Using the unnamed code at the PBE level, we obtain the band gap and shortest interatomic distance of 8 crystals with the fluorite structure, listed in the table.

```
crystal  band gap (eV)  shortest distance (Å)
TaGe2              0.0                  2.718
ZrS2               0.0                  2.712
ZrO2               3.3                  2.215
HfSi2              0.0                  2.711
TeO2               0.8                  2.332
CaF2               7.1                  2.386
ZrSe2              0.0                  2.857
CdF2               2.9                  2.374
```

In most cases a larger shortest interatomic distance comes with a smaller band gap. CaF2 departs from this tendency. Its shortest interatomic distance is larger than that of TeO2 (2.386 Å against 2.332 Å), but its band gap is larger (7.1 eV against 0.8 eV).

Calculated with PBE, band gaps usually fall short of the measured values.